Computed substitution energy and maximum gap near the Fermi level for yttrium-doped crystals

This table brings together 15 yttrium-doped crystals and their substitution energy and maximum gap near the Fermi level. The numbers come from PBE calculations run in VASP.

| crystal | crystal structure | defect | substitution energy (eV) | max. gap near the Fermi level (eV) |
|---|---|---|---|---|
| HfSiO4 | Cmmm | Y-doped, cell of 24 atoms | 2.65 | 2.1 |
| ZrTiO4 | I-4m2 | Y-doped, cell of 30 atoms | 2.28 | 2.3 |
| ZrHfO4 | P2_1 | Y-doped, cell of 24 atoms | 2.25 | 3.9 |
| ZrO2 | P2_1/c | Y-doped, cell of 24 atoms | 2.25 | 3.8 |
| Zr3HfO8 | Pmm2 | Y-doped, cell of 48 atoms | 2.15 | 4.1 |
| HfSiC2 | R3m | Y-doped, +2.25% biaxial strain in the (0001) plane, cell of 28 atoms | 1.91 | 1.0 |
| BaPt2S3 | P4_12_12 | Y-doped, cell of 24 atoms | 1.59 | 1.0 |
| BaSb2O6 | P-31m | Y-doped, cell of 54 atoms | 0.78 | 2.6 |
| Sc7InN8 | C2/m | Y-doped, cell of 48 atoms | 0.67 | 0.4 |
| ScSbO4 | Cmmm | Y-doped, cell of 24 atoms | 0.13 | 1.4 |
| La2O3 | P-3m1 | Y-doped, cell of 30 atoms | -0.05 | 3.9 |
| MgZn2O3 | P3m1 | Y-doped, +0.75% biaxial strain in the (0001) plane, cell of 24 atoms | -0.50 | 1.0 |
| Al3InN4 | Pm-3m | Y-doped, cell of 32 atoms | -2.95 | 1.8 |
| Zn3CdO4 | Cm | Y-doped, cell of 32 atoms | -4.31 | 0.5 |
| CaCdF4 | P4/mmm | Y-doped, cell of 24 atoms | -5.40 | 4.0 |

The maximum gap near the Fermi level does not follow the substitution energy in any obvious way across this set of crystals. Looking down the substitution energy column, the largest value belongs to Y-doped HfSiO4 (2.65 eV) and the smallest to Y-doped CaCdF4 (-5.40 eV). These are neutral defects. The energies listed are for atoms exchanged with the pure elements.